For 17 crystals that contain nickel, the table shows mean nearest-neighbour distance and formation energy. These are results of LDA calculations run in the unnamed code. The column of mean atomic mass needs no calculation, only the formula.

```
crystal                mean nearest-neighbour distance (Å)  formation energy (eV/atom)  mean atomic mass (u)
MnNi6O8 (Fm-3m)                                     1.9506                      -0.975                 35.67
CoNiSi (half-Heusler)                               2.2671                      -0.104                 48.57
NiPtSiGe (P2_1)                                     2.3488                      -0.538                 88.62
NiIrGe2 (Pmc2_1)                                    2.3642                      -0.367                 99.04
Fe3CoNiPt (P3m1)                                    2.3688                      -0.011                 80.04
NiPtGe2 (Pmc2_1)                                    2.3730                      -0.446                 99.76
CoNiCu2 (P4mm)                                      2.4127                       0.046                 61.18
Al2NiCu (Cmmm)                                      2.4325                      -0.385                 44.05
HfVNi4 (Pmmn)                                       2.4380                      -0.340                 77.37
LiNiCu2 (P4/mmm)                                    2.4500                      -0.017                 48.18
ZnNiTe2 (R3m)                                       2.4659                      -0.145                 94.82
ZnNiCu2 (P4/mmm)                                    2.4701                      -0.145                 62.79
MnCoNi3Pd3 (P-4m2)                                  2.5336                       0.056                 76.15
NiCu7Ag2Ir2 (Pmm2)                                  2.5389                       0.176                 91.97
MnCoNi3Pt3 (P-4m2)                                  2.5415                      -0.088                109.40
NiCu2Hg (P4/mmm)                                    2.5970                       0.065                 96.59
In3Ni (Cu3Au type)                                  2.9857                       0.203                100.79
```

The mean nearest-neighbour distance ranges from 1.9506 Å for MnNi6O8 to 2.9857 Å for In3Ni. A larger mean nearest-neighbour distance tends to go with a higher formation energy, though not in every case. Al2NiCu and CoNiSi are an exception. The mean nearest-neighbour distance of Al2NiCu, 2.4325 Å, exceeds that of CoNiSi, 2.2671 Å, yet the formation energy of Al2NiCu is lower: -0.385 eV/atom against -0.104 eV/atom.